# Data brief: Young's modulus, transverse speed of sound and volume per atom of elemental crystals

The table lists the Young's modulus, transverse speed of sound and volume per atom of 12 elemental crystals, calculated with Tersoff in LAMMPS.

| crystal | structure | Young's modulus (GPa) | transverse speed of sound (km/s) | volume per atom (Å³) |
|---|---|---|---|---|
| Ge | P4_32_12 | 54.1 | 2.0 | 21.78 |
| Si | Cmcm | 95.1 | 4.1 | 21.98 |
| Ge | Ia-3 | 96.3 | 2.6 | 20.98 |
| Si | I4/mmm | 102.3 | 4.2 | 21.29 |
| Ge | I4/mmm | 104.8 | 2.9 | 24.16 |
| Si | R-3 | 104.9 | 4.0 | 18.19 |
| Si | Ia-3 | 109.3 | 4.1 | 18.33 |
| Ge | diamond | 138.5 | 3.3 | 22.63 |
| Ge | P6_3/mmc | 138.8 | 3.3 | 22.63 |
| C | R-3 | 813.0 | 9.8 | 5.60 |
| C | P6_3/mmc | 1188.8 | 12.8 | 5.67 |
| C | diamond | 1201.9 | 12.7 | 5.67 |

The transverse speed of sound mostly fell as the volume per atom rose across the table. Against this, Si (Cmcm) had a larger volume per atom than Ge (Ia-3) (21.98 Å³ and 20.98 Å³), while its transverse speed of sound was higher (4.1 km/s and 2.6 km/s). The mean transverse speed of sound was 11.8 km/s for the 3 crystals that contain carbon and 3.4 km/s for all other entries.